Record of minimum direct gaps for crystals that contain oxygen

Runs in VASP with vdW-DF-cx gave the minimum direct gaps of the 9 crystals that contain oxygen listed in the table. Geometry: relaxed with r2SCAN prior to the calculations recorded here. The column for mean atomic mass came from the chemical formula alone, not from any calculation.

```
crystal,minimum direct gap (eV),mean atomic mass (u)
BPO4 (I-4),7.831,17.6
TiO2 (Pbca),2.239,26.6
YVO4 (I4_1/amd),2.877,34.0
K3SbO4 (P-43n),2.898,37.9
Zn2GaIn3O8 (R-3m),1.506,48.1
TaNbO5 (I4mm),1.308,50.6
KLaSn2O6 (P4/mmm),2.084,51.1
CrBiO3 (R3c),1.424,61.8
BiFeO3 (R3c),0.836,62.6
```

The largest minimum direct gap in the table was found for BPO4, at 7.831 eV. The smallest minimum direct gap was that of BiFeO3, at 0.836 eV. A higher mean atomic mass tended to go with a smaller minimum direct gap in this table. One case ran the other way: K3SbO4, with the higher mean atomic mass (37.9 u against 26.6 u for TiO2), had a minimum direct gap of 2.898 eV, larger than the 2.239 eV of TiO2.